# Crystals that contain niobium: Young's modulus and formation energy

The table below gives the calculated Young's modulus and formation energy of 13 crystals that contain niobium, obtained with SevenNet-0 in SevenNet 0.13.0.

```
crystal     structure  Young's modulus (GPa)  formation energy (eV/atom)
Nb2Cu3Ag         P3m1                   43.2                       0.217
TaNbAl2Se8       C2/m                   64.2                      -0.637
Zr2HfNbO8        C222                   68.6                      -3.159
NbVSi4           C2/m                  164.5                      -0.425
ZrNb2O6          Immm                  174.6                      -2.635
TiNbPb2O6      P4/mmm                  183.4                      -2.149
Nb4BP2C         P-3m1                  190.5                      -0.852
KSrNb2O6       P4/mmm                  215.3                      -2.669
Zr4NbN5          Immm                  233.8                      -1.564
Nb5MoN6          Cmmm                  242.3                      -0.834
TaNb5C3N3        P31m                  262.4                      -0.766
HfTa2Nb3N6         Cm                  300.9                      -1.163
TaNbCN           Pmm2                  326.4                      -0.594
```

The values give no clear sign that Young's modulus and formation energy are connected in this set. The mean formation energy is -2.653 eV/atom for the 4 crystals that contain oxygen and -0.735 eV/atom for the others.

Some of these crystals exist only on paper, and calculations of this sort do not show which of them can be made.